### Calculated maximum zone-centre phonon frequency without LO shift, mean nearest-neighbour distance and density for crystals of the CsCl type

The table lists the maximum zone-centre phonon frequency without LO shift, mean nearest-neighbour distance and density of 14 crystals of the CsCl type, calculated with SevenNet-0 in SevenNet 0.13.0.

| crystal | max. phonon at Γ, no LO shift (cm⁻¹) | mean nearest-neighbour distance (Å) | density (g/cm³) |
|---|---|---|---|
| NiSi | 271.62 | 2.469 | 6.2 |
| RuSi | 265.05 | 2.546 | 8.4 |
| MnRh | 215.09 | 2.634 | 9.3 |
| TiZn | 214.74 | 2.724 | 6.0 |
| FeRh | 180.11 | 2.610 | 9.6 |
| NiPt | 176.98 | 2.585 | 15.9 |
| YRh | 113.01 | 2.983 | 7.8 |
| YCu | 99.82 | 3.012 | 6.0 |
| ThY | 70.24 | 3.467 | 8.3 |
| LaIn | 61.91 | 3.429 | 6.8 |
| ThGd | 52.32 | 3.459 | 10.1 |
| InSb | 49.70 | 3.282 | 7.2 |
| TaRu | 45.61 | 2.755 | 14.5 |
| NbRu | 38.78 | 2.760 | 10.0 |

Looking at the mean nearest-neighbour distance column, the largest value belongs to ThY (3.467 Å) and the smallest to NiSi (2.469 Å). In most cases, a crystal with a higher maximum zone-centre phonon frequency without LO shift has a smaller mean nearest-neighbour distance. Against this tendency, ThY has a higher maximum zone-centre phonon frequency without LO shift than NbRu (70.24 cm⁻¹ against 38.78 cm⁻¹) and still a larger mean nearest-neighbour distance (3.467 Å against 2.760 Å).